This table covers 10 selenium vacancies in crystals that contain sulfur. Its columns give the defect formation energy, outward shift of the neighbours and maximum shift of a host atom, computed with PET-MAD-S 1.6 using UPET 0.3.1.

```
crystal     crystal structure                                                                   defect  defect formation energy (eV)  mean outward shift of neighbours (Å)  max. shift of a host atom (Å)
Pb3SeS2                  Immm                                             Se vacancy, cell of 29 atoms                          2.78                                  −0.1                            0.3
Rb2Li2SeS              P2_1/m                                             Se vacancy, cell of 23 atoms                          5.45                                   0.2                            0.2
Zn2HgSeS2                P3m1                     Se vacancy (next to 1 Hg and 3 Zn), cell of 35 atoms                          2.46                                  −0.2                            1.8
WSeS                        –                                      Se vacancy, sheet, cell of 35 atoms                          2.41                                   0.0                            0.1
Zn2SeS                  P-4m2                                             Se vacancy, cell of 31 atoms                          3.92                                  −0.2                            0.7
Li2In2SeS3                 C2                                             Se vacancy, cell of 47 atoms                          2.38                                  −0.1                            0.6
TiSeS                       –                                      Se vacancy, sheet, cell of 35 atoms                          1.09                                   0.4                            0.4
Pt2SnSe3S3                  –                        Se vacancy (site 3 of 3), sheet, cell of 26 atoms                          2.00                                   0.1                            0.2
GaTlSeS                     –                                      Se vacancy, sheet, cell of 35 atoms                          0.80                                  −0.3                            1.0
Mg2SeS                   C2/m  Se vacancy, −2.4% biaxial strain in the (11-20) plane, cell of 71 atoms                          2.99                                   0.2                            0.3
```

Now compare the outward shift of the neighbours with the maximum shift of a host atom. Crystals whose outward shift of the neighbours is larger mostly have a smaller maximum shift of a host atom. This is a tendency, not a strict rule. Compare the Se vacancy in TiSeS with the Se vacancy in WSeS. The outward shift of the neighbours is 0.4 Å for the Se vacancy in TiSeS and 0.0 Å for the Se vacancy in WSeS. The maximum shift of a host atom is 0.4 Å for the Se vacancy in TiSeS and 0.1 Å for the Se vacancy in WSeS. So here the trend breaks, since the maximum shift of a host atom of the Se vacancy in TiSeS is larger.